# Table of ionisation energy, mean nearest-neighbour distance, electron affinity and band gap for films that contain tin

Calculations with PBE in VASP gave the ionisation energy, mean nearest-neighbour distance, electron affinity and band gap listed here for 11 films that contain tin.

```
crystal            crystal structure    film  ionisation energy (eV)  mean nearest-neighbour distance (Å)  electron affinity (eV)  band gap (eV)
BaSnS2(010)                   P2_1/c  18.7 Å                    3.92                                 2.73                     2.1           1.80
SnPb2SeS2(11-20)                P3m1   4.3 Å                    4.63                                 2.71                     3.2           1.43
Sn2TeS(11-20)                   R-3m   8.5 Å                    4.63                                 2.75                     3.7           0.89
Na4SnS4(001)                 P-42_1c  10.5 Å                    5.88                                 2.59                     3.8           2.06
ZrHfNi2Sn2(11-20)                R3m   4.3 Å                    4.09                                 2.50                     3.8           0.28
CdSnTe3(11-20)                   R3m   8.8 Å                    4.79                                 2.87                     4.0           0.76
Si5SnC6(10-10)                  P31m  14.3 Å                    5.86                                 1.88                     4.1           1.75
Cs2SnCl6(100)                  Fm-3m  15.2 Å                    7.16                                 2.74                     4.5           2.65
ZnSnN2(11-20)                    R3m   3.4 Å                    5.51                                 1.94                     4.5           0.99
SnO2(110)                      I-42d   8.3 Å                    8.02                                 1.97                     6.5           1.55
GeSnO4(001)                   I4_1/a  10.9 Å                    7.80                                 1.88                     6.7           1.06
```

The electron affinity and the ionisation energy tend to rise together: a larger electron affinity usually goes with a higher ionisation energy. The tendency does not hold for ZnSnN2(11-20) and Na4SnS4(001). Although the electron affinity of ZnSnN2(11-20), 4.5 eV, is larger than that of Na4SnS4(001), 3.8 eV, its ionisation energy of 5.51 eV is lower than the 5.88 eV of Na4SnS4(001). The mean electron affinity is 3.2 eV for the 4 crystals that contain sulfur and 4.9 eV for the others. The electron affinity is largest for GeSnO4(001) (6.7 eV) and smallest for BaSnS2(010) (2.1 eV).